Calculated density and elastic constant C33 for crystals that contain aluminium

Using UPET, the density and elastic constant C33 of the 12 crystals that contain aluminium collected in this table were computed with PET-OMAD-S.

| crystal | structure | density (g/cm³) | C33 (GPa) |
|---|---|---|---|
| Al4Ga2As3N3 | P3m1 | 4.406 | 203.07 |
| Al7SbAs6 | I-4m2 | 3.802 | 95.23 |
| SrAlSiH | P3m1 | 3.247 | 59.20 |
| Al4As3P | R3m | 3.392 | 137.17 |
| KNaAl2Ge2 | P4mm | 3.083 | 21.35 |
| AlGaSe3 | R3c | 5.324 | 125.76 |
| TiAlN2 | P-4m2 | 3.795 | 269.39 |
| AlGa3InP5 | R3m | 3.962 | 151.11 |
| TaNbAl10 | R-3 | 4.731 | 237.54 |
| Al2Ru3Mo3 | R32 | 9.359 | 360.60 |
| GaAlP2 | I-42d | 3.245 | 119.88 |
| Al2GaAs2P | I-4m2 | 3.833 | 103.47 |

Moving to entries with a higher density, one usually finds that the elastic constant C33 is higher as well. Compared with TiAlN2, AlGaSe3 has a higher density (5.324 g/cm³ vs. 3.795 g/cm³) and still a lower elastic constant C33 (125.76 GPa vs. 269.39 GPa), contrary to the trend. For Al7SbAs6 and TiAlN2, the density is nearly identical (3.802 g/cm³ and 3.795 g/cm³), whereas the elastic constant C33 differs markedly (95.23 GPa and 269.39 GPa).